For 7 crystals that contain vanadium, the net spin moment per atom and band gap on the k-point mesh were calculated with PBE+U using VASP 6.6.1, and the results are given below. A gap below 0.1 eV counts as zero.

\begin{tabular}{lrr}
\hline
crystal & net moment per atom (μB) & gap on the k-point mesh (eV) \\
\hline
CaV2Al2O7 (C2/c) & 0.0 & 2.5 \\
Sr3VCoO6 (R-3c) & 0.2 & 1.2 \\
Ba3V2NiO9 (P6\_3/mmc) & 0.1 & 1.9 \\
Na2VFeO4 (C2) & 0.9 & 1.6 \\
V2Ni2PbO8 (R-3) & 0.0 & 3.2 \\
CaVNiO4 (Pmmn) & 0.4 & 1.7 \\
ScVBi2O6 (C2/c) & 0.2 & 1.6 \\
\hline
\end{tabular}

Across the table, the net spin moment per atom tends to be smaller in crystals whose band gap on the k-point mesh is larger. The tendency does not hold for Na2VFeO4 and Sr3VCoO6. Although the band gap on the k-point mesh of Na2VFeO4, 1.6 eV, is larger than that of Sr3VCoO6, 1.2 eV, its net spin moment per atom of 0.9 μB is larger than the 0.2 μB of Sr3VCoO6.